**Crystals that contain selenium: calculated mean nearest-neighbour distance and maximum zone-centre phonon frequency without LO shift**

Below we give the mean nearest-neighbour distance and maximum zone-centre phonon frequency without LO shift for 20 crystals that contain selenium, as calculated with r2SCAN in VASP. We obtain the mean atomic mass from the chemical formula, not from the calculations.

| crystal | mean atomic mass (u) | mean nearest-neighbour distance (Å) | max. phonon at Γ, no LO shift (cm⁻¹) |
|---|---|---|---|
| Pb4Se3S (Pm-3m) | 137.22 | 3.067 | 89 |
| Pb4Se3S (P4/mmm) | 137.22 | 3.039 | 175 |
| Ca5Se4S (Immm) | 54.83 | 2.928 | 269 |
| CdPbSe2 (R-3m) | 119.39 | 2.921 | 156 |
| CdGeSe2 (P4/mmm) | 85.75 | 2.826 | 155 |
| CdPbTeSe (Pmm2) | 131.55 | 2.800 | 157 |
| Hg4Te3Se (P-43m) | 158.02 | 2.766 | 145 |
| CdHgTeSe (P3m1) | 129.89 | 2.722 | 172 |
| MgHg2Te2Se (P3m1) | 126.61 | 2.716 | 291 |
| MgCd2Te2Se (P3m1) | 97.22 | 2.708 | 296 |
| Cd4TeSe3 (P3m1) | 101.77 | 2.680 | 194 |
| HfSiSe (P4/nmm) | 95.18 | 2.679 | 339 |
| RbAu3Se2 (P-3m1) | 139.05 | 2.667 | 242 |
| Mg3Te2Se (Imm2) | 67.85 | 2.653 | 285 |
| PdSe (NiAs type) | 92.70 | 2.645 | 177 |
| IrSbSe (P2_13) | 130.98 | 2.582 | 239 |
| Rh3Si2Se2 (R-3m) | 74.69 | 2.443 | 326 |
| Lu2SeO2 (P-3m1) | 92.18 | 2.345 | 491 |
| TiPbSeO2 (P4/mmm) | 73.21 | 2.280 | 371 |
| P2SeO2 (I4/mmm) | 34.58 | 2.194 | 478 |

The table spans maximum zone-centre phonon frequency without LO shift values between 89 cm⁻¹, for Pb4Se3S (Pm-3m), and 491 cm⁻¹, for Lu2SeO2. The mean nearest-neighbour distance and the maximum zone-centre phonon frequency without LO shift run in opposite directions: where the mean nearest-neighbour distance is larger, the maximum zone-centre phonon frequency without LO shift is usually lower.

MgHg2Te2Se and PdSe illustrate a departure: the mean nearest-neighbour distance is 2.716 Å for MgHg2Te2Se and 2.645 Å for PdSe, but the maximum zone-centre phonon frequency without LO shift of MgHg2Te2Se (291 cm⁻¹) is higher than that of PdSe (177 cm⁻¹). The trend also fails for Pb4Se3S (P4/mmm) relative to Hg4Te3Se. For Pb4Se3S (P4/mmm) we obtain a mean nearest-neighbour distance of 3.039 Å and a maximum zone-centre phonon frequency without LO shift of 175 cm⁻¹, and for Hg4Te3Se the values are 2.766 Å and 145 cm⁻¹. Thus Pb4Se3S (P4/mmm) has the larger mean nearest-neighbour distance but the higher maximum zone-centre phonon frequency without LO shift. The maximum zone-centre phonon frequency without LO shift separates HfSiSe (339 cm⁻¹) from PdSe (177 cm⁻¹), even though their mean nearest-neighbour distance nearly matches (2.679 Å and 2.645 Å). The 3 crystals that contain oxygen have a mean maximum zone-centre phonon frequency without LO shift of 447 cm⁻¹, and the remaining ones a mean maximum zone-centre phonon frequency without LO shift of 218 cm⁻¹.